Results for films that contain gallium: band gap and ionisation energy

All values in the table come from RPBE calculations in SIESTA 5.4.2, and they cover the band gap and ionisation energy of 12 films that contain gallium. Relaxation of the structures was done earlier, with PBE.

\begin{tabular}{lrrrr}
\hline
crystal & crystal structure & film & band gap (eV) & ionisation energy (eV) \\
\hline
GaCuTeSe(010) & Cc & 8.3 Å & 1.216 & 4.79 \\
GaAs(11-20) & wurtzite & 12.2 Å & 1.208 & 4.83 \\
Ga2InAs3(100) & I-4m2 & 4.2 Å & 1.364 & 4.89 \\
AlGaPN(11-20) & P3m1 & 8.9 Å & 0.695 & 4.94 \\
Ga2AsP(11-20) & R3m & 8.0 Å & 1.287 & 4.97 \\
GaCuSe2(110) & I-42d & 8.0 Å & 1.202 & 5.06 \\
AlGa4P5(100) & I-4m2 & 7.8 Å & 1.381 & 5.24 \\
Al4GaAs5(100) & Imm2 & 4.1 Å & 2.018 & 5.38 \\
GaAlP2(11-20) & R3m & 7.8 Å & 1.421 & 5.43 \\
LaGaO3(11-20) & R-3c & 5.6 Å & 2.991 & 5.49 \\
AlGaS3(100) & C2/m & 7.6 Å & 1.355 & 5.83 \\
Ga2O3(100) & C2/m & 18.2 Å & 2.049 & 6.86 \\
\hline
\end{tabular}

There is a tendency for a larger band gap to come with a higher ionisation energy. Against this, GaCuTeSe(010) has a larger band gap than AlGaPN(11-20) (1.216 eV against 0.695 eV), while its ionisation energy is lower: 4.79 eV against 4.94 eV.

The same goes for Ga2InAs3(100) compared with GaCuSe2(110). Its band gap is larger, 1.364 eV versus 1.202 eV, but its ionisation energy, at 4.89 eV, is lower than the 5.06 eV of GaCuSe2(110). Although Al4GaAs5(100) and Ga2O3(100) are nearly matched in band gap (2.018 eV and 2.049 eV), their ionisation energy is quite different, 5.38 eV for Al4GaAs5(100) and 6.86 eV for Ga2O3(100).